Calculated values, PET-MAD-S 1.6 in UPET 0.3.1: surface energy and mean nearest-neighbour distance for 10 films that contain indium, one row per crystal.

| crystal | crystal structure | film | surface energy (J/m²) | mean nearest-neighbour distance (Å) |
|---|---|---|---|---|
| AlIn4Sb3N2(11-20) | R3m | 8.3 Å | 0.189 | 2.360 |
| InAu2Sb(100) | P2_1/m | 11.2 Å | 0.377 | 2.792 |
| GaInSb2(11-20) | R3m | 9.1 Å | 0.474 | 2.690 |
| InAs(110) | rock salt | 16.0 Å | 0.602 | 2.773 |
| AlIn2As2P(010) | Cm | 6.2 Å | 0.749 | 2.456 |
| AlInP2(11-20) | R3m | 8.0 Å | 0.800 | 2.386 |
| Sc3In2N5(110) | I4/mmm | 9.2 Å | 1.170 | 2.219 |
| Sc3AlInN5(110) | I4mm | 4.5 Å | 1.171 | 2.087 |
| ScInN2(010) | C2/m | 6.5 Å | 2.240 | 2.122 |
| Sc2AlInN4(010) | C2/m | 6.4 Å | 2.330 | 2.010 |

I see a tendency for the mean nearest-neighbour distance to be smaller where the surface energy is higher. I note InAs(110) as an exception. Against AlIn4Sb3N2(11-20), it has the higher surface energy (0.602 J/m² against 0.189 J/m²), while its mean nearest-neighbour distance is larger (2.773 Å against 2.360 Å). Taking only the 4 crystals that contain scandium, I get a mean surface energy of 1.728 J/m². The others give 0.532 J/m². Sc2AlInN4(010) has the highest surface energy in the table (2.330 J/m²), and AlIn4Sb3N2(11-20) has the lowest surface energy (0.189 J/m²).